Using PW91 in SIESTA, we calculated the density of states near the Fermi level and Fermi velocity of 14 crystals that contain nitrogen, and the results are listed below. The structures used here had been relaxed beforehand with a different method, PBE. Mean atomic mass needs no calculation of the crystal. It is fixed by the formula.

```
crystal	structure	mean atomic mass (u)	DOS within 0.2 eV of the Fermi level (states/eV per atom)	mean Fermi velocity (×10⁵ m/s)
TaCrN2	P-3m1	65.24	0.6	2.85
MnMoN2	P-6m2	44.73	0.6	1.63
WMoN2	P-6m2	76.95	0.5	6.13
VMoN2	P-6m2	43.73	0.5	4.20
TiNbN2	P-6m2	42.20	0.5	3.58
TaMoN2	P-6m2	76.23	0.5	4.68
VWCN	R3m	65.20	0.5	4.45
ZrTiN2	P4/mmm	41.78	0.4	7.10
TaWN2	P-3m1	98.20	0.4	6.02
TaMoN2	P-3m1	76.23	0.4	6.08
Ti2CN	P4/mmm	30.44	0.3	5.95
Zr2CN	R-3m	52.12	0.3	8.10
ZrHfCN	R3m	73.93	0.2	8.40
TaAlN2	P-3m1	58.99	0.2	5.15
```

In most cases, the crystals with a higher density of states near the Fermi level show a lower Fermi velocity. Counterexample: ZrTiN2, density of states near the Fermi level 0.4 states/eV per atom, Fermi velocity 7.10 ×10⁵ m/s, against TaAlN2, density of states near the Fermi level 0.2 states/eV per atom, Fermi velocity 5.15 ×10⁵ m/s. The density of states near the Fermi level is higher for ZrTiN2, the Fermi velocity higher. Another pair that does not follow the trend is WMoN2 and Ti2CN. The higher density of states near the Fermi level belongs to WMoN2, 0.5 states/eV per atom against 0.3 states/eV per atom, but WMoN2 has the higher Fermi velocity, 6.13 ×10⁵ m/s against 5.95 ×10⁵ m/s. Splitting the table, the 3 entries that contain zirconium come out at a mean Fermi velocity of 7.87 ×10⁵ m/s, compared with 4.61 ×10⁵ m/s for the remainder. At the top end of the Fermi velocity range sits ZrHfCN with 8.40 ×10⁵ m/s, and at the bottom end sits MnMoN2 with 1.63 ×10⁵ m/s. Moving one element down its group gives the series TaCrN2 2.85 ×10⁵ m/s, TaMoN2 (P-3m1) 6.08 ×10⁵ m/s, TaWN2 6.02 ×10⁵ m/s. Here the Fermi velocity neither rises nor falls steadily.